Calculated values of transverse speed of sound, Poisson's ratio and longitudinal speed of sound: crystals of space group P2_1/c that contain oxygen

For each of the 8 crystals of space group P2_1/c that contain oxygen below, the transverse speed of sound, Poisson's ratio and longitudinal speed of sound were calculated with PBE, using the unnamed code.

<table>
<tr><th>crystal</th><th>transverse speed of sound (km/s)</th><th>Poisson's ratio</th><th>longitudinal speed of sound (km/s)</th></tr>
<tr><td>HfSe2O6</td><td>1.970</td><td>0.23</td><td>3.34</td></tr>
<tr><td>TiO2</td><td>4.201</td><td>0.24</td><td>7.15</td></tr>
<tr><td>ZrO2</td><td>3.895</td><td>0.30</td><td>7.31</td></tr>
<tr><td>HfO2</td><td>3.106</td><td>0.29</td><td>5.74</td></tr>
<tr><td>Y2Si2O7</td><td>3.978</td><td>0.29</td><td>7.38</td></tr>
<tr><td>La2NiSnO6</td><td>2.860</td><td>0.32</td><td>5.58</td></tr>
<tr><td>HfGeO4</td><td>3.684</td><td>0.28</td><td>6.64</td></tr>
<tr><td>VO2</td><td>4.461</td><td>0.30</td><td>8.33</td></tr>
</table>

The longitudinal speed of sound and the transverse speed of sound tend to go up and down together across the table. TiO2 and ZrO2 run against this trend. The transverse speed of sound of TiO2 is higher (4.201 km/s versus 3.895 km/s), while its longitudinal speed of sound is lower (7.15 km/s versus 7.31 km/s). Among the 3 crystals that contain hafnium, the longitudinal speed of sound averages 5.24 km/s. Among the remaining crystals it averages 7.15 km/s. Of the crystals listed, VO2 has the highest longitudinal speed of sound (8.33 km/s) and HfSe2O6 the lowest (3.34 km/s). The longitudinal speed of sound shows no steady trend through TiO2 7.15 km/s, ZrO2 7.31 km/s, HfO2 5.74 km/s, where a single element is exchanged for the next one down the group.